For 12 crystals of two elements I have computed the band gap and density with PBE0, using the unnamed code. The results are collected in the table below. The mean atomic mass in the table is not a result of the calculations. It follows directly from the chemical formula.

| crystal | structure | band gap (eV) | density (g/cm³) | mean atomic mass (u) |
|---|---|---|---|---|
| InPd | CsCl type | 0.0 | 10.489 | 111 |
| SnSe | zinc blende | 0.9 | 4.311 | 99 |
| SnSe2 | CdI2 type | 2.1 | 5.822 | 92 |
| NaH | P6_3/mmc | 5.0 | 1.220 | 12 |
| NaI | rock salt | 5.3 | 3.671 | 75 |
| KI | rock salt | 5.6 | 3.006 | 83 |
| CaO | rock salt | 6.0 | 3.378 | 28 |
| KBr | rock salt | 6.2 | 2.674 | 60 |
| LiBr | rock salt | 6.9 | 3.507 | 43 |
| KCl | rock salt | 7.2 | 1.948 | 37 |
| SiO2 | P3_221 | 8.6 | 2.632 | 20 |
| CaF2 | fluorite | 10.1 | 3.182 | 26 |

No crystal in the table exceeds InPd in density (10.489 g/cm³), and none falls below NaH (1.220 g/cm³). There is a tendency, though not a strict one, for the density to increase with the mean atomic mass. Consider KI and LiBr. The mean atomic mass is 83 u for KI and 43 u for LiBr, so KI has the higher mean atomic mass. Its density, however, is lower: 3.006 g/cm³, as against 3.507 g/cm³. The lower density of KI compared with LiBr comes entirely from the space its atoms occupy. Its volume per atom is 45.85 Å³, whereas that of LiBr is 20.56 Å³, and this outweighs the heavier atoms of KI. Along KCl 1.948 g/cm³, KBr 2.674 g/cm³, KI 3.006 g/cm³, with one element replaced by the next one down its group each time, the density increases without interruption.